Computed mean nearest-neighbour distance and density of states near the Fermi level for a set of crystals of three elements

The 15 crystals of three elements considered here were each calculated with revTPSS, using VASP 6.6.1, and their mean nearest-neighbour distance and density of states near the Fermi level are collected in the table.

| crystal | structure | mean nearest-neighbour distance (Å) | DOS within 0.2 eV of the Fermi level (states/eV per atom) |
|---|---|---|---|
| TaRu3W4 | P4/mmm | 2.697 | 0.88 |
| SrPd2As2 | I4/mmm | 2.696 | 0.38 |
| YAl2Ge2 | P-3m1 | 2.622 | 0.31 |
| LiGa2Ir | Heusler | 2.597 | 0.37 |
| LiGa2Rh | Heusler | 2.589 | 0.36 |
| LiAlGe | half-Heusler | 2.587 | 0.03 |
| TiAlNi2 | Heusler | 2.525 | 0.84 |
| ZrNiGe2 | Pmc2_1 | 2.473 | 0.55 |
| Zr3BiN | Cmcm | 2.433 | 0.60 |
| BePbAs2 | R3m | 2.418 | 0.12 |
| Zr3AlN | Cmcm | 2.390 | 0.59 |
| Fe3NiP4 | Pm | 2.202 | 0.34 |
| MgNi3B | Pm-3m | 2.068 | 0.74 |
| Cr3GaB4 | Pmmm | 1.949 | 0.53 |
| LiPtF6 | R-3 | 1.933 | 0.99 |

Of all entries, LiPtF6 has the highest density of states near the Fermi level and LiAlGe the lowest density of states near the Fermi level, at 0.99 states/eV per atom and 0.03 states/eV per atom respectively. No consistent tendency in the mean nearest-neighbour distance can be read from the density of states near the Fermi level for this set of crystals.